Here we compare density and volume per atom for 17 crystals of space group P-1. The values come from calculations with PBE, run in VASP 6.6.1. The formula fixes the mean atomic mass. It is not an output of the calculations.

| crystal | mean atomic mass (u) | density (g/cm³) | volume per atom (Å³) |
|---|---|---|---|
| VAl4N5 | 23 | 4.5 | 8.5 |
| Si4Ge | 37 | 3.8 | 16.2 |
| Cd2S | 86 | 6.3 | 22.7 |
| Si3B4 | 18 | 2.3 | 12.9 |
| Pb | 207 | 10.7 | 32.2 |
| Zn | 65 | 6.9 | 15.7 |
| MgS | 28 | 1.9 | 24.1 |
| CdSb2O4 | 60 | 5.8 | 17.1 |
| Na | 23 | 1.0 | 36.9 |
| Be2H | 6 | 1.5 | 7.0 |
| Nb | 93 | 8.6 | 18.0 |
| CdF2 | 50 | 5.2 | 16.0 |
| ScIn4 | 101 | 6.8 | 24.7 |
| SbP | 76 | 4.8 | 26.1 |
| HfSi3O2 | 49 | 5.7 | 14.2 |
| ZnInC2N2 | 39 | 4.0 | 16.1 |
| Rb | 85 | 1.5 | 94.0 |

Density spans from 1.0 g/cm³ for Na to 10.7 g/cm³ for Pb. So Pb has the highest density and Na the lowest density. Look at mean atomic mass and density side by side. A higher mean atomic mass usually comes with a higher density. Rb goes against this. Its mean atomic mass is higher than that of VAl4N5, 85 u against 23 u. Yet its density is lower: 1.5 g/cm³ against 4.5 g/cm³. Although its atoms are heavier, Rb is less dense than VAl4N5. The reason lies in the volumes. Each atom in Rb takes up 94.0 Å³, each in VAl4N5 only 8.5 Å³. Dividing mean atomic mass by volume per atom gives the density. Compare Cd2S with Rb. Their mean atomic mass values, 86 u and 85 u, nearly match. Their density values, 6.3 g/cm³ and 1.5 g/cm³, clearly do not.